Listed here are 12 crystals of two elements with their density of states near the Fermi level and Fermi velocity. The values were calculated with SCAN, using GPAW. Before these calculations, the structures were relaxed with r2SCAN. The mean atomic mass is not a calculated result but follows directly from the formula.

| crystal | DOS within 0.2 eV of the Fermi level (states/eV per atom) | mean Fermi velocity (×10⁵ m/s) | mean atomic mass (u) |
|---|---|---|---|
| ZnAl (Fd-3m) | 0.340 | 13.754 | 46.2 |
| NbC (WC type) | 0.800 | 3.683 | 52.5 |
| NbN (zinc blende) | 0.690 | 3.948 | 53.5 |
| NbN (wurtzite) | 0.251 | 3.248 | 53.5 |
| MgIn3 (Cu3Au type) | 0.345 | 13.549 | 92.2 |
| GeSn (Fmmm) | 0.370 | 9.277 | 95.7 |
| TaN (rock salt) | 0.404 | 9.907 | 97.5 |
| WMo3 (P2/m) | 0.516 | 7.915 | 117.9 |
| LaIn3 (Cu3Au type) | 0.491 | 6.445 | 120.8 |
| Ta2C (CdI2 type) | 0.225 | 4.910 | 124.6 |
| TaAs (rock salt) | 0.755 | 6.522 | 127.9 |
| SiPb3 (R3m) | 0.223 | 6.724 | 162.4 |

Within this set, knowing the Fermi velocity of a crystal says little about its density of states near the Fermi level. The Fermi velocities of LaIn3 and TaAs, 6.445 ×10⁵ m/s and 6.522 ×10⁵ m/s, are nearly equal, whereas their densities of states near the Fermi level, 0.491 states/eV per atom and 0.755 states/eV per atom, are distinctly apart. The density of states near the Fermi level ranges from 0.223 states/eV per atom for SiPb3 to 0.800 states/eV per atom for NbC.